Mean nearest-neighbour distance, work function, density of states near the Fermi level and surface energy calculated for films that contain molybdenum

In this example, 10 films that contain molybdenum are compared. Their mean nearest-neighbour distance, work function, density of states near the Fermi level and surface energy were calculated with PBEsol, using VASP.

| crystal | crystal structure | film | mean nearest-neighbour distance (Å) | work function (eV) | DOS within 0.2 eV of the Fermi level (states/eV per atom) | surface energy (J/m²) |
|---|---|---|---|---|---|---|
| Co2NiMo2Si4(11-20) | P3m1 | 7.5 Å | 2.29 | 4.729 | 0.715 | 2.20 |
| Ti2Mo2CN(100) | Imm2 | 6.3 Å | 2.01 | 3.842 | 0.927 | 2.24 |
| WMoSi4(100) | Cmmm | 6.8 Å | 2.54 | 4.321 | 0.633 | 2.48 |
| FeMo2(11-20) | CdI2 type | 4.3 Å | 2.50 | 4.691 | 1.298 | 2.81 |
| WMo2(010) | Fmmm | 6.7 Å | 2.66 | 4.859 | 0.896 | 3.33 |
| NbMoAs2(11-20) | P-6m2 | 6.3 Å | 2.44 | 4.231 | 0.538 | 1.21 |
| TaMo4(0001) | R-3m | 18.2 Å | 2.65 | 4.061 | 0.680 | 3.27 |
| NaMoSO(11-20) | R3m | 6.1 Å | 2.15 | 3.094 | 0.241 | 0.40 |
| MoSi2(100) | I4/mmm | 4.8 Å | 2.54 | 4.817 | 0.846 | 2.87 |
| MoO2(001) | P4_2/mnm | 6.3 Å | 1.86 | 4.625 | 0.322 | 1.05 |

The highest density of states near the Fermi level in the table is found for FeMo2(11-20) (1.298 states/eV per atom), and the lowest density of states near the Fermi level for NaMoSO(11-20) (0.241 states/eV per atom). When the crystals are compared in pairs, the one with the higher surface energy usually also has the higher density of states near the Fermi level. The trend does not hold everywhere. Compared with Ti2Mo2CN(100), TaMo4(0001) has a higher surface energy (3.27 J/m² against 2.24 J/m²), but its density of states near the Fermi level is lower (0.680 states/eV per atom against 0.927 states/eV per atom).